Here are volume per atom, maximum zone-centre phonon frequency without LO shift and minimum optical phonon frequency of 10 crystals of space group P-6m2. Every number comes from a PET-OMAD-S calculation in UPET.

| crystal | volume per atom (Å³) | max. phonon at Γ, no LO shift (cm⁻¹) | min. optical phonon at Γ (cm⁻¹) |
|---|---|---|---|
| HfTiN2 | 10.3 | 680.14 | 184.21 |
| TiTaWC | 13.9 | 675.54 | -41.79 |
| GaAlN2 | 10.4 | 661.86 | -254.68 |
| ZrNbN2 | 11.0 | 636.59 | 160.26 |
| Ta3VN4 | 10.1 | 620.84 | 95.23 |
| TiWSi2 | 14.6 | 430.76 | 163.60 |
| Ta2NbP3 | 15.5 | 396.82 | 120.92 |
| Mg6GaSb | 21.4 | 267.36 | 87.13 |
| PtRh3 | 13.9 | 245.33 | 69.07 |
| LaSb2As3 | 25.8 | 177.95 | 49.12 |

There is an inverse tendency between maximum zone-centre phonon frequency without LO shift and volume per atom. Where the maximum zone-centre phonon frequency without LO shift is higher, the volume per atom is mostly smaller. TiTaWC and Ta3VN4 do not fit the tendency. The maximum zone-centre phonon frequency without LO shift of TiTaWC is higher (675.54 cm⁻¹ against 620.84 cm⁻¹), while its volume per atom is larger (13.9 Å³ against 10.1 Å³). A further exception is Ta2NbP3 against PtRh3. Ta2NbP3 has 396.82 cm⁻¹ for maximum zone-centre phonon frequency without LO shift and PtRh3 has 245.33 cm⁻¹, so Ta2NbP3 has the higher maximum zone-centre phonon frequency without LO shift, while the volume per atom of Ta2NbP3 (15.5 Å³) is larger than that of PtRh3 (13.9 Å³). Read the minus signs in the phonon frequencies as imaginary frequencies. Where they appear, the structure is not stable in the form used for the calculation.